Sheets that contain oxygen: band gap, mean nearest-neighbour distance and density of states near the Fermi level

The table lists the band gap, mean nearest-neighbour distance and density of states near the Fermi level of 15 sheets that contain oxygen. All values were calculated with PBE+D3(BJ) in VASP 6.6.1.

| crystal | form | band gap (eV) | mean nearest-neighbour distance (Å) | DOS within 0.2 eV of the Fermi level (states/eV per atom) |
|---|---|---|---|---|
| V2CO2 | single layer | 0.000 | 1.8188 | 0.771 |
| CrNiO4 | 2 layers | 0.000 | 1.8983 | 0.442 |
| Mn2FeO6 | single layer | 0.000 | 1.9048 | 0.546 |
| CoSO | single layer | 0.000 | 2.0230 | 0.741 |
| CuSnO2 | 4 layers | 0.000 | 2.0255 | 0.353 |
| TaNbO4 | single layer | 0.000 | 2.0281 | 0.502 |
| RuCl2O | 3 layers | 0.000 | 2.1133 | 0.253 |
| TiClO | single layer | 0.000 | 2.1333 | 0.533 |
| Nb2PdS3O3 | single layer | 0.000 | 2.1666 | 0.133 |
| TiBrO | single layer | 0.000 | 2.1794 | 0.530 |
| Ca2FeClO3 | 2 layers | 0.000 | 2.1812 | 0.363 |
| TaNbS2O2 | single layer | 0.000 | 2.1869 | 0.385 |
| NbSO | single layer | 0.000 | 2.2186 | 1.198 |
| NbSeO | 2 layers | 0.000 | 2.2644 | 1.226 |
| MgSnI2O2 | single layer | 0.000 | 2.3692 | 0.372 |

The mean nearest-neighbour distance is largest for MgSnI2O2, with 2.3692 Å. It is smallest for V2CO2, with 1.8188 Å. Knowing the density of states near the Fermi level of a crystal in this table says little about its mean nearest-neighbour distance.